Calculated effective electron mass, Young's modulus and effective hole mass for crystals that contain tellurium

Listed are 8 crystals that contain tellurium. For each, effective electron mass, Young's modulus and effective hole mass were calculated with optPBE-vdW, using VASP.

| crystal | structure | electron mass (mₑ) | Young's modulus (GPa) | hole mass (mₑ) |
|---|---|---|---|---|
| SiTeS | Ima2 | 0.546 | 14 | 1.07 |
| Sc2TeSe2 | R3m | 0.542 | 45 | 0.44 |
| Al2Si2TeS | P2/m | 0.382 | 37 | 0.43 |
| NaAlTe2 | I-42d | 0.215 | 20 | 0.48 |
| NaZn2AlTe4 | I-42m | 0.122 | 32 | 0.29 |
| SiSbTe3 | R-3 | 0.117 | 28 | 0.64 |
| Zn2AlAgTe4 | I-42m | 0.083 | 48 | 0.20 |
| Zn2AlAuTe4 | I-42m | 0.052 | 51 | 0.14 |

Of all entries, Zn2AlAuTe4 has the highest Young's modulus, at 51 GPa, and SiTeS the lowest, at 14 GPa. The data show a general tendency for effective hole mass to fall as Young's modulus rises. Sc2TeSe2 departs from the tendency relative to NaZn2AlTe4: Young's modulus 45 GPa against 32 GPa, effective hole mass 0.44 mₑ against 0.29 mₑ. Its effective hole mass is thus larger although its Young's modulus is higher. Crystals that contain zinc (3 entries) have a mean Young's modulus of 44 GPa, the others one of 29 GPa.